# Calculated volume per atom and Drude plasma energy of crystals of two elements

The following table gives volume per atom and Drude plasma energy for 16 crystals of two elements. The values were obtained with PBEsol, as implemented in the unnamed code.

```
crystal    structure  volume per atom (Å³)  Drude plasma energy (eV)
CsO2          I4/mmm                22.225                       1.9
VN             P-62m                 9.030                       3.1
Sc2Ge       P6_3/mmc                18.966                       3.6
HfS        NiAs type                16.481                       3.9
Ir2W            Cmcm                14.478                       4.4
LaPt5         P6/mmm                18.280                       4.9
TaN      zinc blende                13.095                       5.1
NbC             Cmcm                11.998                       5.3
NiCu          P4/mmm                10.776                       5.8
Al3Ni          P-6m2                14.181                       6.4
NbRe            Cmme                15.937                       6.8
AlCu            P3m1                13.480                       6.9
Ag2Pt      CdI2 type                15.865                       7.0
NbW           P4/mmm                16.470                       7.1
MgAu          P4/nmm                18.046                       7.6
AgSb         WC type                22.087                       8.4
```

Within this set, knowing the Drude plasma energy of a crystal says little about its volume per atom. The Drude plasma energy ranges from 1.9 eV for CsO2 to 8.4 eV for AgSb.